**Results for crystals that contain germanium: minimum direct gap and effective hole mass**

The table below lists the minimum direct gap and effective hole mass of 8 crystals that contain germanium, calculated with r2SCAN in VASP. The underlying structures are those obtained from an earlier relaxation with rev-vdW-DF2. The mean atomic mass is obtained from the formula of each compound and is therefore not an outcome of the calculations.

| crystal | structure | mean atomic mass (u) | minimum direct gap (eV) | hole mass (mₑ) |
|---|---|---|---|---|
| Ge4Te3S | Pm | 88.17 | 0.39 | 0.1 |
| GeBi2Te4 | R-3m | 143.00 | 0.73 | 0.1 |
| Ge3SnS4 | Pm | 58.10 | 1.39 | 0.5 |
| Ge7SnSe8 | Cm | 78.68 | 1.11 | 0.4 |
| Ge4TeSe2S | Pm | 76.02 | 0.83 | 0.5 |
| GeS | Pnma | 52.34 | 1.37 | 0.5 |
| GeSnS2 | Pmc2_1 | 63.86 | 1.39 | 0.6 |
| Ga2Ge2O5 | P-3m1 | 40.52 | 1.25 | 1.1 |

- The data suggest an inverse link between effective hole mass and mean atomic mass, in the sense that a lower mean atomic mass is mostly found together with a larger effective hole mass.
- Against this tendency, GeSnS2 has a larger effective hole mass than GeS (0.6 mₑ and 0.5 mₑ) but a higher mean atomic mass (63.86 u and 52.34 u).
- Averaged over the 3 crystals that contain tellurium, the effective hole mass is 0.2 mₑ. The average for the other crystals is 0.6 mₑ.